The table lists the ionisation energy and electron affinity of 9 films that contain bismuth, calculated with PBE+D3(BJ) in GPAW. Structure relaxation was done separately, with PBEsol.

| crystal | crystal structure | film | ionisation energy (eV) | electron affinity (eV) |
|---|---|---|---|---|
| LiBiO3(11-20) | R-3c | 10.8 Å | 7.0 | 6.94 |
| SrBiSbO6(11-20) | P312 | 5.4 Å | 6.4 | 5.11 |
| NaBiS2(11-20) | R-3m | 8.0 Å | 4.8 | 2.96 |
| GaInBiSb(11-20) | R3m | 4.5 Å | 4.6 | 3.71 |
| CdSnBiSb(11-20) | R3m | 4.7 Å | 4.5 | 3.90 |
| BiSb3Te5Se(010) | Cm | 4.3 Å | 4.5 | 3.26 |
| BiP(11-20) | R3m | 6.1 Å | 4.4 | 4.03 |
| ZnSnBi2(11-20) | R3m | 4.6 Å | 4.2 | 3.86 |
| Ga5Bi3Sb2(110) | – | 11 Å, Sb at the surface | 4.2 | 4.14 |

No clear trend links ionisation energy and electron affinity across these crystals. The electron affinity ranges from 2.96 eV for NaBiS2(11-20) to 6.94 eV for LiBiO3(11-20).